The following minimum direct gap and electronic permittivity of 11 crystals that contain oxygen were calculated with the unnamed code at the LDA level. The geometries were relaxed with PBEsol prior to these calculations. Mean atomic masses are taken from the formulas, not from the calculations.

```
crystal             minimum direct gap (eV)  mean atomic mass (u)  electronic relative permittivity
SiO2 (Pbcn)                            5.62                    20                               3.5
SiO2 (P4_12_12)                        5.36                    20                               2.3
Li2TaNbO6 (R3)                         3.51                    38                               5.4
MgZnO2 (R-3m)                          2.25                    30                               4.2
Ba3BPO3 (P6_3/mmc)                     1.58                    63                               5.3
ZnCdC2O6 (R-3)                         4.01                    30                               3.5
Sr3V2O8 (R-3m)                         3.74                    38                               3.9
CaZnC2O6 (R-3)                         4.90                    23                               3.1
GeO2 (Pbcn)                            1.86                    35                               4.6
TiO2 (Pbcn)                            2.65                    27                               7.5
SrTiO3 (Amm2)                          2.22                    37                               6.2
```

The electronic permittivity tends to run against the minimum direct gap: a larger minimum direct gap usually comes with a lower electronic permittivity. The tendency does not hold for TiO2 and Ba3BPO3. With a larger minimum direct gap (2.65 eV against 1.58 eV), TiO2 still has a higher electronic permittivity (7.5 against 5.3).